# Calculated maximum zone-centre phonon frequency without LO shift, Young's modulus and Poisson's ratio of crystals that contain copper

The table below listed the maximum zone-centre phonon frequency without LO shift, Young's modulus and Poisson's ratio of 10 crystals that contain copper, all calculated with PET-OMat-S in UPET.

```
crystal             max. phonon at Γ, no LO shift (cm⁻¹)  Young's modulus (GPa)  Poisson's ratio
In2CuAuSn6 (C2)                                   152.23                     36           0.3721
In4NiCu7 (P-3m1)                                  190.17                     53           0.4169
HfCu (CsCl type)                                  140.15                     81           0.3910
AlCoCu2 (Immm)                                    334.07                    104           0.3842
NiCu2Sn (Pmmn)                                    225.45                    109           0.3557
Cu2Pd5 (C2/m)                                     208.99                    122           0.3683
NiCuSn (I4/mmm)                                   226.35                    127           0.3225
Al2CuRu (Cmme)                                    475.52                    153           0.3397
TiCoCuRu (P4mm)                                   271.27                    190           0.3146
FeNi3CuPt3 (P-4m2)                                251.47                    201           0.3215
```

The table showed a tendency for the Young's modulus to be lower in crystals whose Poisson's ratio was higher. For HfCu compared with In2CuAuSn6, the tendency was reversed. The Poisson's ratio was 0.3910 against 0.3721, while the Young's modulus was 81 GPa against 36 GPa, so HfCu had the higher Poisson's ratio and still the higher Young's modulus.